All values in this table were calculated with PBEsol, using VASP 6.6.1. It covers the maximum shift of a host atom and maximum atomic spin moment of 15 lithium interstitials in crystals that contain oxygen.

```json
[
  {"crystal": "YClO", "crystal structure": "P4/nmm", "defect": "Li interstitial, cell of 25 atoms", "max. shift of a host atom (Å)": 0.179, "max. spin moment of an atom (μB)": 0.097},
  {"crystal": "BSbO4", "crystal structure": "I-4", "defect": "Li interstitial, cell of 25 atoms", "max. shift of a host atom (Å)": 0.712, "max. spin moment of an atom (μB)": 0.194},
  {"crystal": "CoNiO3", "crystal structure": "R-3", "defect": "Li interstitial, cell of 41 atoms", "max. shift of a host atom (Å)": 0.157, "max. spin moment of an atom (μB)": 0.857},
  {"crystal": "TiO2", "crystal structure": "Pbcn", "defect": "Li interstitial, cell of 25 atoms", "max. shift of a host atom (Å)": 0.179, "max. spin moment of an atom (μB)": 0.130},
  {"crystal": "LiO", "crystal structure": "P6_3/mmc", "defect": "Li interstitial, cell of 33 atoms", "max. shift of a host atom (Å)": 0.338, "max. spin moment of an atom (μB)": 0.384},
  {"crystal": "CaH2CClO3", "crystal structure": "C2/m", "defect": "Li interstitial, cell of 33 atoms", "max. shift of a host atom (Å)": 1.512, "max. spin moment of an atom (μB)": 0.152},
  {"crystal": "NiAuO2", "crystal structure": "P6_3/mmc", "defect": "Li interstitial, cell of 33 atoms", "max. shift of a host atom (Å)": 0.092, "max. spin moment of an atom (μB)": 0.894},
  {"crystal": "Zr3HfO8", "crystal structure": "Amm2", "defect": "Li interstitial, cell of 25 atoms", "max. shift of a host atom (Å)": 0.262, "max. spin moment of an atom (μB)": 0.135},
  {"crystal": "ZrHfSi2O8", "crystal structure": "I-4m2", "defect": "Li interstitial, cell of 37 atoms", "max. shift of a host atom (Å)": 0.121, "max. spin moment of an atom (μB)": 0.297},
  {"crystal": "Y2O3", "crystal structure": "Ia-3", "defect": "Li interstitial, cell of 41 atoms", "max. shift of a host atom (Å)": 0.245, "max. spin moment of an atom (μB)": 0.061},
  {"crystal": "LaYO3", "crystal structure": "P3m1", "defect": "Li interstitial, cell of 31 atoms", "max. shift of a host atom (Å)": 0.354, "max. spin moment of an atom (μB)": 0.128},
  {"crystal": "ZrHf3O8", "crystal structure": "I-42m", "defect": "Li interstitial, cell of 25 atoms", "max. shift of a host atom (Å)": 0.228, "max. spin moment of an atom (μB)": 0.177},
  {"crystal": "HfTi2VO8", "crystal structure": "P2/m", "defect": "Li interstitial, cell of 25 atoms", "max. shift of a host atom (Å)": 0.339, "max. spin moment of an atom (μB)": 1.351},
  {"crystal": "CO2", "crystal structure": "P4_12_12", "defect": "Li interstitial, cell of 25 atoms", "max. shift of a host atom (Å)": 0.414, "max. spin moment of an atom (μB)": 0.242},
  {"crystal": "YAlO3", "crystal structure": "Imma", "defect": "Li interstitial, cell of 41 atoms", "max. shift of a host atom (Å)": 0.447, "max. spin moment of an atom (μB)": 0.226}
]
```

The maximum atomic spin moment and the maximum shift of a host atom appeared unrelated for this set. The largest maximum shift of a host atom in the table belonged to the Li interstitial in CaH2CClO3, at 1.512 Å, and the smallest to the Li interstitial in NiAuO2, at 0.092 Å.